**Single layers: calculated minimum direct gap, ionisation energy and electron affinity**

For 10 single layers, the minimum direct gap, ionisation energy and electron affinity were calculated with rSCAN in GPAW 26.7.0. The results are given in the following table. The geometries were taken from an earlier relaxation with r2SCAN+D3(BJ).

```
crystal	minimum direct gap (eV)	ionisation energy (eV)	electron affinity (eV)
YCl3	5.518	8.802	3.3
AlCl3	6.265	8.329	2.1
BiClO	3.959	7.741	4.6
Bi2Se3	1.537	6.221	5.0
MoS2	1.777	6.203	4.5
GaSe	2.653	6.121	3.6
Hf3Se5S	1.857	6.050	5.0
ZrHfSe4	0.887	5.975	5.1
SiS2	2.614	5.908	3.8
GaTe	2.330	5.569	3.8
```

As a rule, though not without exceptions, the crystals with the larger electron affinity are those with the smaller minimum direct gap. One exception is BiClO, compared with GaTe. Although the electron affinity of BiClO is larger (4.6 eV against 3.8 eV), its minimum direct gap (3.959 eV) is larger than that of GaTe (2.330 eV). The 3 crystals that contain chlorine have a mean minimum direct gap of 5.247 eV, compared with 1.951 eV for the remaining crystals. The minimum direct gap ranges from 0.887 eV for ZrHfSe4 to 6.265 eV for AlCl3.